This table holds the density of states near the Fermi level, net spin moment per atom and degree of spin polarisation near the Fermi level for 8 crystals of space group P-6m2. None of it is measured: the numbers were computed with LDA, using GPAW. The crystal structures were relaxed beforehand with rev-vdW-DF2, not with the method used for these values.

```
crystal,DOS within 0.2 eV of the Fermi level (states/eV per atom),net moment per atom (μB),degree of spin polarisation (%)
WMoBi2Br2,1.118,0.021,3.1
MoPI,0.955,0.313,49.8
NbVTe2Se2,0.888,0.117,3.6
VReSe2S2,0.839,0.075,10.5
MoBiF,0.834,0.350,50.1
NbVSe4,0.825,0.104,15.5
VTeSe,0.784,0.230,22.4
CrMoTe4,0.580,0.291,31.0
```

Of all the entries, MoBiF has the highest degree of spin polarisation near the Fermi level, at 50.1 %, and WMoBi2Br2 has the lowest, at 3.1 %. The net spin moment per atom and the degree of spin polarisation near the Fermi level mostly rise together here, with a few crystals out of step. Take NbVTe2Se2 (net spin moment per atom 0.117 μB, degree of spin polarisation near the Fermi level 3.6 %) and VReSe2S2 (net spin moment per atom 0.075 μB, degree of spin polarisation near the Fermi level 10.5 %). The first has the larger net spin moment per atom, but its degree of spin polarisation near the Fermi level is lower, which goes against the trend.